Listed are 9 point defects in crystals that contain titanium with their outward shift of the neighbours, maximum shift of a host atom and defect formation energy, as calculated by PET-OMat-S in UPET 0.3.1.

```
crystal     crystal structure                                               defect  mean outward shift of neighbours (Å)  max. shift of a host atom (Å)  defect formation energy (eV)
Ba2HfTiO6               Fm-3m                  Hf-on-Ti antisite, cell of 40 atoms                                 0.054                           0.05                          -1.4
TiNbAl12W2               Pmmm                          W vacancy, cell of 31 atoms                                -0.027                           0.10                           0.6
Ti3NbSi4                 Pmmm                         Nb vacancy, cell of 31 atoms                                -0.107                           0.35                           1.7
TiCrN2                 P4/mmm  N vacancy (next to 2 Cr and 4 Ti), cell of 31 atoms                                 0.058                           0.08                           1.8
TiTaAl6                P4/mmm                  Al-on-Ta antisite, cell of 32 atoms                                 0.028                           0.05                           1.8
TiAl2                    Cmmm                         Ti vacancy, cell of 35 atoms                                -0.034                           0.13                           2.0
Zr2HfTiN4                Pmm2            N vacancy (site 3 of 4), cell of 31 atoms                                 0.074                           0.11                           3.2
ZrTi2N3                I4/mmm                         Zr vacancy, cell of 29 atoms                                 0.070                           0.13                           3.3
ZrTiN2                  P-6m2                         Ti vacancy, cell of 35 atoms                                 0.132                           0.14                           4.2
```

A general tendency is seen: as the outward shift of the neighbours becomes larger, the defect formation energy mostly becomes higher too. An exception is seen for the Hf-on-Ti antisite in Ba2HfTiO6 and the Ti vacancy in TiAl2: the Hf-on-Ti antisite in Ba2HfTiO6 has the larger outward shift of the neighbours of the two (0.054 Å against -0.034 Å), yet its defect formation energy is lower (-1.4 eV against 2.0 eV).

If the table is divided, the 4 crystals that contain nitrogen give a mean outward shift of the neighbours of 0.084 Å, and the others give -0.017 Å. The largest outward shift of the neighbours in the table is found for the Ti vacancy in ZrTiN2 (0.132 Å), the smallest for the Nb vacancy in Ti3NbSi4 (-0.107 Å). All defects are taken as neutral. Their energies refer to exchange of atoms with the pure elements.